The following values of mean nearest-neighbour distance, formation energy and lattice parameter c were obtained by calculation for 6 crystals of space group P4/mmm that contain phosphorus. All calculations used LDA as implemented in Quantum ESPRESSO.

```
crystal    mean nearest-neighbour distance (Å)  formation energy (eV/atom)  c (Å)
Mg2PbPBr3                                2.803                     -1.0048  5.636
Mg2SnPBr3                                2.750                     -1.0141  5.491
Mg2GePBr3                                2.671                     -1.0025  5.332
Al2AsP                                   2.548                     -0.3103  5.096
HfTiPC                                   2.323                     -0.7234  4.646
CaMg2PN                                  2.286                     -1.0137  4.636
```

The order of the crystals by mean nearest-neighbour distance is identical to their order by lattice parameter c, without exception. Along Mg2GePBr3 5.332 Å, Mg2SnPBr3 5.491 Å, Mg2PbPBr3 5.636 Å, where a single element moves down its group, the lattice parameter c increases from each member to the next. Of all entries, Mg2PbPBr3 has the largest lattice parameter c (5.636 Å) and CaMg2PN the smallest (4.636 Å). Of the crystals listed, 3 contain bromine. Their mean lattice parameter c is 5.486 Å, while that of the others is 4.793 Å.